Collected here are 9 crystals of three elements together with their longitudinal speeds of sound, as calculated in Quantum ESPRESSO with PBEsol. Unlike the other columns, the mean atomic mass is not calculated but taken from the chemical formula.

```
crystal          structure  longitudinal speed of sound (km/s)  mean atomic mass (u)
La2PSe              P4/mmm                                4.82                 96.94
Cu6AuPt              Fm-3m                                4.71                 96.67
Ga4SbAs3             P-43m                                4.63                 78.18
LiScPd2             P4/mmm                                4.79                 66.18
Ga3SbP2              I-4m2                                5.17                 65.48
BaSr3O4              Pm-3m                                5.43                 58.02
ZrCdO3    cubic perovskite                                6.42                 50.33
Ca4SeO3              Pm-3m                                6.75                 35.91
MgSiN2               I-42d                                9.88                 20.10
```

The highest longitudinal speed of sound belongs to MgSiN2 (9.88 km/s) and the lowest to Ga4SbAs3 (4.63 km/s). On the whole, the mean atomic mass is lower where the longitudinal speed of sound is higher, although the rule is not strict. One exception is La2PSe, which has a higher longitudinal speed of sound than Ga4SbAs3 (4.82 km/s against 4.63 km/s) but a higher mean atomic mass (96.94 u against 78.18 u). Although the longitudinal speed of sound of La2PSe (4.82 km/s) is close to that of LiScPd2 (4.79 km/s), their mean atomic masses differ clearly: 96.94 u against 66.18 u.